The minimum direct gap and volume per atom shown here were obtained from AM05 calculations in VASP for 18 crystals of three elements. The column with the mean atomic mass was added from the formulas and was not an output of the calculations.

| crystal | structure | mean atomic mass (u) | minimum direct gap (eV) | volume per atom (Å³) |
|---|---|---|---|---|
| SiGeO4 | Pnc2 | 27.45 | 3.392 | 8.455 |
| Hf2TiO6 | P-3m1 | 55.65 | 1.975 | 10.078 |
| HfSiO4 | Cmmm | 45.10 | 1.825 | 10.103 |
| Al2CO | P-6m2 | 20.49 | 1.884 | 10.498 |
| CaTiO3 | cubic perovskite | 27.19 | 2.259 | 11.422 |
| MgZn3O4 | P3m1 | 35.56 | 1.218 | 11.925 |
| Sr3Ti2O7 | I4/mmm | 39.22 | 2.104 | 12.864 |
| ZrSiC2 | P6_3mc | 35.83 | 0.649 | 13.171 |
| Y2In3N5 | R-3m | 59.23 | 1.350 | 13.217 |
| Al3GaOs2 | C2 | 88.52 | 0.951 | 13.784 |
| ScAuSi | half-Heusler | 90.00 | 1.619 | 19.032 |
| BaHgO2 | R-3m | 92.48 | 2.834 | 24.262 |
| Ge3SnTe4 | Cm | 105.88 | 0.349 | 27.603 |
| MgHgSe2 | P3m1 | 95.71 | 0.302 | 27.869 |
| Cs2PtC2 | P-3m1 | 96.98 | 1.223 | 29.058 |
| Cs2TiCl6 | Fm-3m | 58.49 | 2.287 | 32.221 |
| CsGeI3 | cubic perovskite | 117.25 | 0.470 | 41.826 |
| CsSnI3 | cubic perovskite | 126.46 | 0.323 | 48.262 |

The largest volume per atom in the table was found for CsSnI3, at 48.262 Å³, while the smallest volume per atom was that of SiGeO4, at 8.455 Å³. Crystals with a larger volume per atom tended to have a higher mean atomic mass as well. An exception to this was MgZn3O4: its volume per atom (11.925 Å³) was larger than that of Hf2TiO6 (10.078 Å³), but its mean atomic mass (35.56 u) was lower than that of Hf2TiO6 (55.65 u). Averaged over the 4 crystals that contain caesium, the volume per atom was 37.842 Å³. For the other crystals it was 15.306 Å³.